## Crystals of space group P4/mmm: density, elastic constant C33, longitudinal speed of sound and elastic constant C11

We calculated the density, elastic constant C33, longitudinal speed of sound and elastic constant C11 of 12 crystals of space group P4/mmm with MACE-MPA-0, using MACE, and collected the results in the table below.

<table>
<tr><th>crystal</th><th>density (g/cm³)</th><th>C33 (GPa)</th><th>longitudinal speed of sound (km/s)</th><th>C11 (GPa)</th></tr>
<tr><td>ScAlIn2O6</td><td>5.50</td><td>241</td><td>6.089</td><td>213.50</td></tr>
<tr><td>Al6Ni5Rh</td><td>6.29</td><td>236</td><td>6.652</td><td>232.57</td></tr>
<tr><td>InPbS2</td><td>6.37</td><td>107</td><td>3.586</td><td>81.29</td></tr>
<tr><td>Ge3PbTeSe3</td><td>6.30</td><td>126</td><td>3.716</td><td>132.84</td></tr>
<tr><td>TaAlW4Mo2</td><td>14.72</td><td>396</td><td>5.292</td><td>422.81</td></tr>
<tr><td>Mn2FeNi</td><td>7.75</td><td>156</td><td>5.277</td><td>166.27</td></tr>
<tr><td>K6BiAs</td><td>2.91</td><td>15</td><td>2.671</td><td>24.89</td></tr>
<tr><td>FeGe2</td><td>7.69</td><td>289</td><td>5.385</td><td>196.39</td></tr>
<tr><td>Y2ZnRh</td><td>6.67</td><td>111</td><td>4.324</td><td>125.45</td></tr>
<tr><td>BaHfAl2O6</td><td>7.13</td><td>298</td><td>6.481</td><td>274.15</td></tr>
<tr><td>VIr</td><td>14.61</td><td>413</td><td>5.348</td><td>475.65</td></tr>
<tr><td>SrAgO2</td><td>6.16</td><td>121</td><td>4.707</td><td>214.24</td></tr>
</table>

The range of longitudinal speed of sound runs from 2.671 km/s for K6BiAs up to 6.652 km/s for Al6Ni5Rh. The longitudinal speed of sound mostly goes up with the elastic constant C33. Compare TaAlW4Mo2 and Al6Ni5Rh. The elastic constant C33 is 396 GPa for TaAlW4Mo2 and 236 GPa for Al6Ni5Rh, so TaAlW4Mo2 has the higher elastic constant C33. Still, its longitudinal speed of sound of 5.292 km/s is lower than the 6.652 km/s of Al6Ni5Rh. Averaged over the 4 crystals that contain aluminium, the longitudinal speed of sound is 6.128 km/s. For the others it is 4.377 km/s.